Volume per atom, shear modulus and formation energy for a set of crystals that contain zinc

This table collects calculated volume per atom, shear modulus and formation energy for 11 crystals that contain zinc. The calculations were carried out in UPET with PET-MAD-S 1.6+D3(BJ). It should be said that the mean atomic mass is taken from the formula and is not an output of the calculations.

| crystal | structure | mean atomic mass (u) | volume per atom (Å³) | shear modulus (GPa) | formation energy (eV/atom) |
|---|---|---|---|---|---|
| ZrZn4SiGeSnN8 | P1 | 42.8 | 12.0 | 79.16 | -0.67 |
| ZnBeGaCuS4 | I-4 | 42.0 | 17.4 | 40.54 | -0.98 |
| Zn4Te3Se | R3m | 90.4 | 26.5 | 25.35 | -0.62 |
| MgZn2CdTeS3 | Pmm2 | 61.4 | 23.4 | 23.01 | -1.02 |
| Zn2CdHgS4 | P3m1 | 71.5 | 22.2 | 20.25 | -0.77 |
| ZnHgS2 | P3m1 | 82.5 | 22.3 | 19.77 | -0.62 |
| Zn4Hg4Te5S3 | P3m1 | 112.4 | 27.8 | 17.82 | -0.41 |
| ZnHgTeSe | R3m | 118.1 | 28.4 | 17.29 | -0.40 |
| Zn2Cd4Te5S | P1 | 104.2 | 30.4 | 16.90 | -0.59 |
| ZnAl2P2I2 | Fmm2 | 62.2 | 26.9 | 16.15 | -0.50 |
| ZnCd4Te4Se | I-4m2 | 110.4 | 31.9 | 15.09 | -0.58 |

Looking at the shear modulus, the two ends of the range are ZrZn4SiGeSnN8 at 79.16 GPa and ZnCd4Te4Se at 15.09 GPa. The data suggest that the shear modulus tends to decrease as the volume per atom increases, even if not every crystal follows this. One exception concerns Zn4Te3Se and Zn2CdHgS4. The volume per atom is larger for Zn4Te3Se (26.5 Å³) than for Zn2CdHgS4 (22.2 Å³), while the shear modulus of Zn4Te3Se, at 25.35 GPa, is higher than that of Zn2CdHgS4, at 20.25 GPa.